## The mean nearest-neighbour distance, net spin moment per atom and density of crystals of three elements

For this exercise, the mean nearest-neighbour distance, net spin moment per atom and density of 12 crystals of three elements were calculated with PBEsol, using VASP 6.6.1, and collected in the table below. The mean atomic mass in the table was not a result of the calculations but followed directly from the formula.

```
crystal            mean nearest-neighbour distance (Å)  mean atomic mass (u)  net moment per atom (μB)  density (g/cm³)
ZnFe2Ru (Heusler)                                 2.53                    70                     1.485            9.278
Fe2Ni3Ru (P4/mmm)                                 2.49                    65                     1.175            9.577
Mn2CdO4 (I4_1/a)                                  1.95                    41                     1.143            5.747
LaScFe4 (F-43m)                                   2.64                    68                     1.122            7.588
MgCo2O3 (Cmc2_1)                                  1.90                    32                     0.986            4.805
LuYFe4 (F-43m)                                    2.64                    81                     0.955            9.170
CoNiPt4 (P4/mmm)                                  2.59                   150                     0.675           18.266
Al3Fe2Ni3 (Amm2)                                  2.43                    46                     0.520            6.664
CrWN2 (P-62m)                                     2.10                    66                     0.351           11.962
NiCuIr (P3m1)                                     2.50                   105                     0.181           14.223
Cr2MoO9 (Cmmm)                                    1.80                    29                     0.018            3.572
FeHO2 (Cm)                                        1.38                    22                     0.000            4.091
```

On the whole, the mean nearest-neighbour distance was larger where the mean atomic mass was higher. One exception was NiCuIr. Its mean atomic mass of 105 u was higher than the 68 u of LaScFe4, but its mean nearest-neighbour distance of 2.50 Å was smaller than the 2.64 Å of LaScFe4.